## Computed mean nearest-neighbour distance and density of states near the Fermi level of crystals that contain molybdenum

Using the unnamed code and HISS, we determined the mean nearest-neighbour distance and density of states near the Fermi level of 9 crystals that contain molybdenum. The table summarizes these results. The mean atomic mass in the table was obtained directly from the formula and not from the calculations.

```
crystal     structure  mean nearest-neighbour distance (Å)  DOS within 0.2 eV of the Fermi level (states/eV per atom)  mean atomic mass (u)
Nb2Cr3Mo         R-3m                               2.5953                                                      0.494                    73
Ti2Mo2SiGe       P4mm                               2.5436                                                      0.433                    65
AlMo3           Pm-3n                               2.5245                                                      0.354                    79
TiMo2N         P4/nmm                               2.1751                                                      0.363                    63
MoC           WC type                               2.1694                                                      0.138                    54
Nb2MoCN2       I4/mmm                               2.1030                                                      0.268                    54
MoB          I4_1/amd                               2.0748                                                      0.260                    53
Ti2NbMoN2        Imm2                               2.0395                                                      0.342                    52
Ti2VMoN2         Imm2                               1.9728                                                      0.350                    45
```

Among these crystals, the mean nearest-neighbour distance was largest for Nb2Cr3Mo, with 2.5953 Å, and smallest for Ti2VMoN2, with 1.9728 Å. A larger mean nearest-neighbour distance was, as a rule, accompanied by a higher mean atomic mass. The comparison of Nb2Cr3Mo with AlMo3 ran counter to this: a mean nearest-neighbour distance of 2.5953 Å against 2.5245 Å came with a mean atomic mass of 73 u against 79 u, so the mean atomic mass of Nb2Cr3Mo was lower.